**Worked example: density, density of states near the Fermi level and mean nearest-neighbour distance of crystals of two elements**

The density, density of states near the Fermi level and mean nearest-neighbour distance of 18 crystals of two elements were calculated with TPSS. The program was VASP. The results are in the table. The mean atomic mass is not a calculated result. It follows from the formula.

<table>
<tr><th>crystal</th><th>structure</th><th>density (g/cm³)</th><th>DOS within 0.2 eV of the Fermi level (states/eV per atom)</th><th>mean nearest-neighbour distance (Å)</th><th>mean atomic mass (u)</th></tr>
<tr><td>LaBi3</td><td>Cu3Au type</td><td>10.2</td><td>0.568</td><td>3.530</td><td>191.46</td></tr>
<tr><td>NiIr5</td><td>P-6m2</td><td>20.4</td><td>1.310</td><td>2.646</td><td>169.97</td></tr>
<tr><td>RhPb</td><td>P6/mmm</td><td>12.2</td><td>0.370</td><td>2.797</td><td>155.06</td></tr>
<tr><td>PbAs</td><td>WC type</td><td>9.3</td><td>0.596</td><td>3.277</td><td>141.06</td></tr>
<tr><td>ZrTa</td><td>P4/mmm</td><td>11.2</td><td>1.515</td><td>2.903</td><td>136.09</td></tr>
<tr><td>TaGe</td><td>rock salt</td><td>11.8</td><td>0.625</td><td>2.616</td><td>126.79</td></tr>
<tr><td>PdTe2</td><td>CdI2 type</td><td>8.0</td><td>0.488</td><td>2.721</td><td>120.54</td></tr>
<tr><td>AgSn2</td><td>I4/mmm</td><td>8.2</td><td>0.395</td><td>3.040</td><td>115.10</td></tr>
<tr><td>TaAl3</td><td>I4/mmm</td><td>6.9</td><td>0.156</td><td>2.715</td><td>65.47</td></tr>
<tr><td>HfAl3</td><td>I4/mmm</td><td>6.4</td><td>0.293</td><td>2.811</td><td>64.86</td></tr>
<tr><td>Ni3S2</td><td>R32</td><td>6.0</td><td>0.413</td><td>2.249</td><td>48.04</td></tr>
<tr><td>V3S2</td><td>R32</td><td>5.1</td><td>1.168</td><td>2.291</td><td>43.39</td></tr>
<tr><td>V2Al</td><td>I4/mmm</td><td>5.1</td><td>0.915</td><td>2.563</td><td>42.96</td></tr>
<tr><td>VS</td><td>NiAs type</td><td>5.2</td><td>0.799</td><td>2.384</td><td>41.50</td></tr>
<tr><td>ScP</td><td>rock salt</td><td>3.4</td><td>0.123</td><td>2.656</td><td>37.97</td></tr>
<tr><td>V2C</td><td>CdI2 type</td><td>5.9</td><td>0.476</td><td>2.023</td><td>37.96</td></tr>
<tr><td>VSi2</td><td>P6_222</td><td>4.8</td><td>0.568</td><td>2.474</td><td>35.70</td></tr>
<tr><td>TiN</td><td>rock salt</td><td>5.4</td><td>0.421</td><td>2.123</td><td>30.94</td></tr>
</table>

There is a trend. A higher density tends to go with a higher mean atomic mass. Not every pair follows the trend. Take V2C and V3S2, with a density of 5.9 g/cm³ and 5.1 g/cm³. The mean atomic mass values are 37.96 u and 43.39 u. So the mean atomic mass of V2C is lower, against the trend. Density equals mean atomic mass divided by volume per atom. For V3S2 the volume per atom is 14.2 Å³. For V2C it is 10.8 Å³. This difference outweighs the heavier atoms of V3S2, and so V3S2 is less dense. Of all the crystals, NiIr5 has the highest density. It is 20.4 g/cm³. At the other end stands ScP, with 3.4 g/cm³. Take the 5 crystals that contain vanadium. Their density is 5.2 g/cm³ on average. The remaining crystals average 9.2 g/cm³.